Calculated band gap and effective electron mass of crystals that contain lead

The following table holds calculated values. It gives the band gap and effective electron mass for 13 crystals that contain lead. The calculations used mBJ in VASP. The structures used here were not relaxed with the same method. Their relaxation had been done with PBE. Unlike the other columns, the mean atomic mass does not come from the calculations. It is read off the formula.

| crystal | band gap (eV) | electron mass (mₑ) | mean atomic mass (u) |
|---|---|---|---|
| ZrTiPb2O6 (Cm) | 3.3 | 1.181 | 64.9 |
| ZrTiPb2O6 (Imm2) | 3.1 | 1.171 | 64.9 |
| Hf2SiPbO8 (I-4m2) | 3.1 | 0.866 | 60.0 |
| TaPb2BiO6 (R-3) | 2.8 | 0.695 | 90.0 |
| MgCdPb2O4 (Pm) | 2.9 | 0.651 | 76.9 |
| ZrSnPb2O6 (Cm) | 3.2 | 0.473 | 72.0 |
| PbSbPO6 (P312) | 3.8 | 0.467 | 50.7 |
| TaPb2BiO6 (Fm-3m) | 1.7 | 0.432 | 90.0 |
| ZrSnPb2O6 (P4mm) | 3.4 | 0.414 | 72.0 |
| ZrSnPb2O6 (R3m) | 3.9 | 0.411 | 72.0 |
| SrTiSnPbO6 (P4_2/mmc) | 3.3 | 0.400 | 55.7 |
| PbAs2S4 (Pnma) | 1.2 | 0.345 | 69.3 |
| SrSn2PbO6 (Pmm2) | 2.3 | 0.276 | 62.8 |

Sorting these crystals by band gap gives no clear pattern in the effective electron mass. Consider the 3 crystals that contain titanium. Their effective electron mass has a mean of 0.917 mₑ. The other crystals have a mean effective electron mass of 0.503 mₑ.

Whether each of these crystals can be made is not shown by these calculations. Some have so far existed only on paper.